# Computed minimum direct gaps of crystals that contain bismuth

For 12 crystals that contain bismuth, the table gives minimum direct gaps. The values come from PBE0 calculations run in VASP 6.6.1. The crystal structures were relaxed beforehand with r2SCAN. The column of mean atomic mass is taken from the formulas alone.

| crystal | structure | mean atomic mass (u) | minimum direct gap (eV) |
|---|---|---|---|
| CsMgBi | P4/nmm | 122.06 | 1.732 |
| RbMgBi | P4/nmm | 106.25 | 1.567 |
| NaMnBi | P4/nmm | 95.64 | 1.783 |
| KMgBi | P4/nmm | 90.79 | 1.633 |
| NaMgBi | P4/nmm | 85.42 | 1.374 |
| CuBiO2 | Pma2 | 76.13 | 2.846 |
| ScAg2BiS4 | P2/m | 74.74 | 2.928 |
| Sn2Bi2O7 | Fd-3m | 69.76 | 4.931 |
| SrBi2O6 | P-31m | 66.84 | 3.616 |
| BiVO4 | I4_1/amd | 53.99 | 4.460 |
| La2Al3BiO9 | P-3m1 | 47.45 | 5.157 |
| LiV4BiO12 | P-1 | 33.98 | 3.407 |

On the whole, minimum direct gap runs against mean atomic mass: where the mean atomic mass is higher, the minimum direct gap tends to be smaller. CsMgBi and NaMgBi go against this: CsMgBi has the higher mean atomic mass of the two (122.06 u against 85.42 u), yet its minimum direct gap is larger, 1.732 eV against 1.374 eV. In NaMgBi 1.374 eV, KMgBi 1.633 eV, RbMgBi 1.567 eV, CsMgBi 1.732 eV, only one element changes, going down a group, but the minimum direct gap shows no steady direction. The largest minimum direct gap in the table belongs to La2Al3BiO9, at 5.157 eV, and the smallest to NaMgBi, at 1.374 eV. The 6 crystals that contain oxygen have a mean minimum direct gap of 4.069 eV, the others one of 1.836 eV.